## Table of band gap and effective electron mass for crystals of space group R32

Here we compare 9 crystals of space group R32. We calculate their band gap and effective electron mass with PBE, using SIESTA. The calculations start from crystal structures that PBEsol has already relaxed. The column of mean atomic mass needs no calculation. We read it off the formula.

```json
[
  {"crystal": "CdSnO3", "band gap (eV)": 0.5, "mean atomic mass (u)": 55.8, "electron mass (mₑ)": 0.1},
  {"crystal": "LuAl2BO6", "band gap (eV)": 3.1, "mean atomic mass (u)": 33.6, "electron mass (mₑ)": 0.4},
  {"crystal": "ZnSnO3", "band gap (eV)": 1.2, "mean atomic mass (u)": 46.4, "electron mass (mₑ)": 0.2},
  {"crystal": "CaZrAl2O6", "band gap (eV)": 3.7, "mean atomic mass (u)": 28.1, "electron mass (mₑ)": 1.8},
  {"crystal": "YScAl2O6", "band gap (eV)": 4.1, "mean atomic mass (u)": 28.4, "electron mass (mₑ)": 3.0},
  {"crystal": "Sc2ZrPbO6", "band gap (eV)": 2.3, "mean atomic mass (u)": 48.4, "electron mass (mₑ)": 0.8},
  {"crystal": "La2ZrPbO6", "band gap (eV)": 1.8, "mean atomic mass (u)": 67.2, "electron mass (mₑ)": 1.8},
  {"crystal": "ScGa3O6", "band gap (eV)": 3.4, "mean atomic mass (u)": 35.0, "electron mass (mₑ)": 0.3},
  {"crystal": "LaYGa2O6", "band gap (eV)": 3.8, "mean atomic mass (u)": 46.3, "electron mass (mₑ)": 0.5}
]
```

On the whole, the crystals with the larger band gap have the lower mean atomic mass. Compare LaYGa2O6 and LuAl2BO6. The band gap of LaYGa2O6 is larger, 3.8 eV against 3.1 eV, but its mean atomic mass is higher: 46.3 u against 33.6 u. YScAl2O6 has the largest band gap in the table, 4.1 eV, and CdSnO3 has the smallest band gap, 0.5 eV. Splitting the table, we find a mean band gap of 3.6 eV among the 3 crystals that contain aluminium and 2.2 eV among the remaining ones.

We cannot tell from such calculations whether every crystal here can be made. A few of them exist only on paper.